For 15 point defects in crystals that contain sodium, maximum gap near the Fermi level and maximum shift of a host atom were calculated with PBEsol, using the unnamed code. The results are collected below.

| crystal | crystal structure | defect | max. gap near the Fermi level (eV) | max. shift of a host atom (Å) |
|---|---|---|---|---|
| PaNa3F8 | I4/mmm | Pa interstitial, cell of 25 atoms | 6.10 | 0.6 |
| NaScNCl | R3m | Sc-on-Na antisite, cell of 52 atoms | 2.93 | 0.2 |
| Na3Li3CdBr8 | C2/m | Cd-on-Na antisite (site 1 of 2), cell of 30 atoms | 2.92 | 0.1 |
| Na2AlNiF7 | Imma | Ni vacancy, cell of 43 atoms | 3.08 | 0.4 |
| Na2MnCl4 | Pbam | Cu interstitial, cell of 29 atoms | 1.50 | 0.5 |
| Na4SnO4 | P-1 | Sn vacancy, cell of 35 atoms | 1.25 | 0.4 |
| Na6BrCl5 | C2/m | Na vacancy (next to 1 Br and 5 Cl), cell of 35 atoms | 4.73 | 0.2 |
| NaMgBO3 | C2/c | O vacancy (5-fold site), cell of 35 atoms | 2.72 | 0.2 |
| Na2H6SeSO10 | P1 | Na vacancy (site 1 of 2), cell of 39 atoms | 4.01 | 0.3 |
| NaLiNb2O6 | R3 | Na-on-Li antisite, cell of 40 atoms | 3.09 | 0.1 |
| NaHO | P2_1/m | Na vacancy, cell of 23 atoms | 3.11 | 1.0 |
| NaCu7O4 | C2/m | O vacancy (4-fold site), cell of 23 atoms | 0.94 | 0.4 |
| KNaLi6Pb2O8 | P1 | Pb-on-Li antisite (site 6 of 6), cell of 36 atoms | 1.13 | 0.5 |
| Na3InP2O8 | C2/m | He interstitial, cell of 43 atoms | 3.59 | 0.1 |
| NaCoO2 | R-3m | O vacancy, cell of 27 atoms | 0.75 | 0.1 |

Knowing the maximum gap near the Fermi level of a crystal in this table says little about its maximum shift of a host atom. The Na-on-Li antisite in NaLiNb2O6 and the Na vacancy in NaHO nearly match in maximum gap near the Fermi level (3.09 eV and 3.11 eV), whereas their maximum shifts of a host atom stand clearly apart at 0.1 Å and 1.0 Å.